The table lists the maximum atomic spin moment and maximum gap near the Fermi level of 15 point defects in crystals that contain nitrogen, calculated with PBE+D3 in SIESTA 5.4.2. Crystal structures were relaxed beforehand with PBEsol.

```
crystal     crystal structure                                               defect  max. spin moment of an atom (μB)  max. gap near the Fermi level (eV)
GaN                  wurtzite                     N interstitial, cell of 37 atoms                              0.56                                 0.4
Si3Ge3N8                   R3  N vacancy (next to 1 Ge and 2 Si), cell of 27 atoms                              0.36                                 1.0
GaAlN2                     Cm           Ga vacancy (site 3 of 3), cell of 35 atoms                              0.63                                 2.2
Al5Ga3N8                 P3m1                                             11.1% Pb                              0.22                                 1.4
Al2GaInN4                Pmm2                         Ga vacancy, cell of 31 atoms                              0.66                                 1.1
Al2Ga3InN6                 Cm           Al vacancy (site 2 of 2), cell of 35 atoms                              0.68                                 1.2
AlN                  wurtzite                                              6.25% C                              0.51                                 3.6
Mg2SiGeN4                  Pc                           Bi-doped, cell of 32 atoms                              0.23                                 1.5
Ge3N4                   I-43d                          N vacancy, cell of 27 atoms                              0.15                                 0.9
SiGe5N8                   I-4           Ge vacancy (site 1 of 2), cell of 27 atoms                              0.71                                 1.3
Si5GeN8                  R-3m                     N interstitial, cell of 29 atoms                              0.61                                 0.4
Si3N4                  P6_3/m                         Si vacancy, cell of 27 atoms                              0.91                                 3.3
GaAl3N4                 P-43m                         Al vacancy, cell of 31 atoms                              0.55                                 2.5
La2Si3N4O3            P-42_1m                                              16.7% B                              0.17                                 2.5
InBiC3N6                  R3c                           Sn-doped, cell of 44 atoms                              0.27                                 1.3
```

Maximum gap near the Fermi level varies independently of maximum atomic spin moment across the listed crystals, as far as the table shows. The Si vacancy in Si3N4 has the largest maximum atomic spin moment in the table (0.91 μB), and the N vacancy in Ge3N4 has the smallest maximum atomic spin moment (0.15 μB). Maximum atomic spin moment is almost the same for the N interstitial in GaN and the Al vacancy in GaAl3N4 (0.56 μB, 0.55 μB), whereas their maximum gap near the Fermi level values are 0.4 eV and 2.5 eV.